# Results for crystals that contain hafnium: elastic constant C12, elastic constant C11 and mean nearest-neighbour distance

The table lists elastic constant C12, elastic constant C11 and mean nearest-neighbour distance for 10 crystals that contain hafnium, calculated with SevenNet-0 in SevenNet. It cannot be concluded from these calculations that all of these crystals can be made. Some exist only on paper.

\begin{tabular}{lrrrr}
\hline
crystal & structure & C12 (GPa) & C11 (GPa) & mean nearest-neighbour distance (Å) \\
\hline
Hf2Ta5C7 & I4/mmm & 287.79 & 478.6 & 2.2418 \\
HfNbO4 & P-4m2 & 193.69 & 268.4 & 2.0409 \\
HfNbCr2Mo4 & P4/mmm & 167.71 & 189.6 & 2.7302 \\
ZrHf3W2N6 & R3 & 156.53 & 355.3 & 2.2255 \\
Hf2TiPb3O9 & P3m1 & 108.13 & 213.5 & 2.0930 \\
HfSnPb2O6 & P4/m & 105.39 & 235.2 & 2.2056 \\
BaSr2Hf3O9 & P-3m1 & 100.42 & 288.7 & 2.2401 \\
Hf5Cd & P-62m & 88.33 & 102.5 & 3.1278 \\
ZrHf2TiSe8 & I-42m & 73.73 & 135.8 & 2.6177 \\
HfZn3Al3 & R-3m & 65.12 & 133.7 & 2.8254 \\
\hline
\end{tabular}

The data show a tendency for a higher elastic constant C12 to go with a higher elastic constant C11. HfNbCr2Mo4 and BaSr2Hf3O9 deviate from this tendency. HfNbCr2Mo4 has the higher elastic constant C12 of the two (167.71 GPa against 100.42 GPa), yet its elastic constant C11 is lower than that of BaSr2Hf3O9 (189.6 GPa against 288.7 GPa). HfNbO4 and ZrHf3W2N6 also run counter to the tendency. Of the two, HfNbO4 has the higher elastic constant C12 (193.69 GPa versus 156.53 GPa), while its elastic constant C11 is lower (268.4 GPa versus 355.3 GPa).